**Crystals of space group Pm and their densities of states near the Fermi level**

Table entries give the densities of states near the Fermi level for 19 crystals of space group Pm. These values come from LAK calculations carried out in VASP. The geometries used here come from an earlier relaxation with r2SCAN. The column of mean atomic masses is derived from the formula, not from the calculations.

| crystal | DOS within 0.2 eV of the Fermi level (states/eV per atom) | mean atomic mass (u) |
|---|---|---|
| NbPt2Mo | 0.80 | 145 |
| PdPt2IrSi4 | 0.22 | 100 |
| NiCuAg4Sn2 | 0.33 | 99 |
| TaNbSe5 | 0.58 | 96 |
| CoPt3Si4 | 0.25 | 95 |
| Cu3Ag3Sn2 | 0.25 | 94 |
| PdPt2RuSi4 | 0.23 | 89 |
| NiPdPt2Si4 | 0.26 | 83 |
| ZrHf2NiSi4 | 0.47 | 77 |
| NbWCN | 0.29 | 76 |
| HfTiMo2N2 | 0.42 | 74 |
| HfNiPd2Si4 | 0.44 | 70 |
| HfTiNb2Si4 | 0.44 | 66 |
| Nb3WC2N2 | 0.36 | 64 |
| NiPd2RuSi4 | 0.20 | 61 |
| Co2Ni2SiGe3 | 0.24 | 60 |
| HfV2NiSi4 | 0.54 | 56 |
| HfTi2NiSi4 | 0.49 | 56 |
| ZrSi3Ge2C2 | 0.06 | 43 |

In this table, the mean atomic mass and the density of states near the Fermi level show no clear relation. The density of states near the Fermi level ranges from 0.06 states/eV per atom for ZrSi3Ge2C2 to 0.80 states/eV per atom for NbPt2Mo. Averaged over the 5 crystals that contain niobium, the density of states near the Fermi level is 0.49 states/eV per atom. The remaining crystals average 0.31 states/eV per atom. TaNbSe5 and CoPt3Si4 have nearly the same mean atomic mass, at 96 u and 95 u. Their densities of states near the Fermi level, however, differ clearly: 0.58 states/eV per atom and 0.25 states/eV per atom.